Here we collect 13 point defects in crystals that contain antimony together with their outward shift of the neighbours, maximum shift of a host atom and maximum gap near the Fermi level. Every value was calculated with PBE, using VASP.

\begin{tabular}{lrrrrr}
\hline
crystal & crystal structure & defect & mean outward shift of neighbours (Å) & max. shift of a host atom (Å) & max. gap near the Fermi level (eV) \\
\hline
Al2SbP & R3m & Sb-on-Al antisite (next to 3 P and 1 Sb), cell of 28 atoms & 0.257 & 0.339 & 0.546 \\
PbSb2O6 & P-31m & Pb-on-Sb antisite, cell of 27 atoms & 0.162 & 0.166 & 1.753 \\
Al2InSb3 & P3m1 & In-on-Al antisite (site 2 of 2), cell of 24 atoms & 0.114 & 0.143 & 0.421 \\
AlGa2Sb2As & Imm2 & As-on-Ga antisite (next to 4 Sb), cell of 30 atoms & 0.111 & 0.126 & 0.242 \\
Cs3Sb2Cl9 & P321 & Sb vacancy, cell of 27 atoms & 0.076 & 1.118 & 1.994 \\
GaAlSb2 & R3m & Al-on-Ga antisite, cell of 28 atoms & 0.004 & 0.004 & 0.282 \\
Al3SbAs2 & Imm2 & Al-on-Sb antisite, cell of 30 atoms & -0.099 & 0.386 & 0.202 \\
Bi3SbTe3S3 & – & S vacancy (next to 5 Bi and 1 Sb), sheet, cell of 19 atoms & -0.104 & 0.183 & 0.550 \\
AlSb & zinc blende & Al-on-Sb antisite, cell of 32 atoms & -0.105 & 0.105 & 0.921 \\
Al3InSb4 & P-43m & Al-on-Sb antisite, cell of 32 atoms & -0.124 & 0.246 & 0.538 \\
Al2SbAs & P3m1 & Sb vacancy, cell of 35 atoms & -0.173 & 0.891 & 0.373 \\
Al6Sb2AsP3 & C2 & P-on-Sb antisite, cell of 36 atoms & -0.211 & 0.223 & 0.941 \\
AlInBiSb & R3m & Sb vacancy, cell of 27 atoms & -0.291 & 0.595 & 0.230 \\
\hline
\end{tabular}

In this table, the outward shift of the neighbours and the maximum gap near the Fermi level show no clear relation to each other. Of all the crystals in the table, the Sb vacancy in Cs3Sb2Cl9 has the largest maximum gap near the Fermi level, 1.994 eV, and the Al-on-Sb antisite in Al3SbAs2 the smallest, 0.202 eV.